For 14 films that contain boron, this entry gives density of states near the Fermi level and work function as obtained from r2SCAN calculations in the unnamed plane-wave code. Structural relaxation preceded these calculations and was done with PBEsol.

\begin{tabular}{lrrrr}
\hline
crystal & crystal structure & film & DOS within 0.2 eV of the Fermi level (states/eV per atom) & work function (eV) \\
\hline
Fe2B(101) & I4/mcm & 4.8 Å & 0.432 & 4.266 \\
Fe2CoNi3B3(010) & – & 8 Å, Co at the surface & 0.481 & 4.092 \\
FeCoB(110) & Fmmm & 7.1 Å & 0.592 & 4.257 \\
NdB6(110) & Pm-3m & 8.7 Å & 0.543 & 5.111 \\
Mn5Fe3Os2B10(100) & – & 7 Å, Os at the surface & 0.463 & 4.888 \\
NiB(001) & Cmcm & 5.9 Å & 0.299 & 5.251 \\
Fe2CoNiB2(110) & Fmm2 & 5.3 Å & 0.535 & 4.314 \\
MnFe2Ni3B3(010) & – & 8 Å, Mn at the surface & 0.406 & 3.681 \\
FeNiB(010) & Ima2 & 5.0 Å & 0.559 & 3.830 \\
AlB2PN2(100) & Imm2 & 7.7 Å & 0.120 & 4.483 \\
Mn5Fe3Ru2B10(100) & – & 7 Å, Ru at the surface & 0.395 & 4.762 \\
ZnAlIr4B4(110) & C2/m & 11.3 Å & 0.444 & 4.855 \\
Th3B2C3(110) & P2/m & 13.0 Å & 0.314 & 2.642 \\
Co3B(010) & Pnma & 9.8 Å & 0.709 & 4.093 \\
\hline
\end{tabular}

No clear relation between work function and density of states near the Fermi level appears in this table. The 4 crystals that contain cobalt have a mean density of states near the Fermi level of 0.579 states/eV per atom. The others average 0.398 states/eV per atom.